Table of elastic constant C12, density of states near the Fermi level and elastic constant C11 for crystals of space group P4/mmm

Using SIESTA with PBEsol, we calculated the elastic constant C12, density of states near the Fermi level and elastic constant C11 of 9 crystals of space group P4/mmm. Here are the numbers. The mean atomic mass column is derived from the formula alone and is not part of the computed results.

```
crystal   C12 (GPa)  DOS within 0.2 eV of the Fermi level (states/eV per atom)  C11 (GPa)  mean atomic mass (u)
BaNa2NCl      15.78                                                        0.3         67                  46.6
CaCuSe2       59.52                                                        0.4        135                  65.4
Zn2SeS        70.96                                                        0.2        163                  60.4
CuPbH4        90.34                                                        0.2         76                  45.8
TiVC2        181.01                                                        0.4        566                  30.7
TaCu         184.83                                                        0.8        280                 122.2
TaCo2Rh      233.14                                                        0.9        431                 100.4
ZrHfN2       236.25                                                        0.3        495                  74.4
ZrTaCN       253.23                                                        0.3        565                  74.5
```

For the elastic constant C12, the range runs from 15.78 GPa for BaNa2NCl up to 253.23 GPa for ZrTaCN. Crystals with a higher elastic constant C12 tend to have a higher elastic constant C11 as well, though not in every case.

One exception is TaCo2Rh compared with TiVC2: TaCo2Rh has the higher elastic constant C12 of the two (233.14 GPa against 181.01 GPa), yet its elastic constant C11 is lower (431 GPa against 566 GPa). Among the 3 crystals that contain tantalum, the mean elastic constant C12 comes to 223.73 GPa. The other crystals reach a mean of 108.98 GPa.